## Young's modulus and minimum optical phonon frequency of crystals that contain titanium

Using LAMMPS 22 Jul 2025 with EAM, the Young's modulus and minimum optical phonon frequency were calculated for 9 crystals that contain titanium. The table shows the results.

```
crystal     structure  Young's modulus (GPa)  min. optical phonon at Γ (cm⁻¹)
Ti2Al3           R-3m                   57.0                            54.64
Zr2Ti3             Cm                   82.3                            68.06
TiAl4Cu          Amm2                   88.0                           133.44
TiFeNi3Pt3      P-4m2                  145.4                            90.61
TiTaMo4          Amm2                  253.9                           109.05
TiTa2W3          P2/m                  256.4                            76.33
TiMo6            Fmmm                  274.1                            60.07
TiW4             Fmmm                  306.6                            61.06
TiTaW6           Pmmm                  330.1                           110.20
```

TiAl4Cu has the highest minimum optical phonon frequency in the table, 133.44 cm⁻¹, and Ti2Al3 the lowest, 54.64 cm⁻¹. For these crystals, the minimum optical phonon frequency does not follow the Young's modulus in any clear way.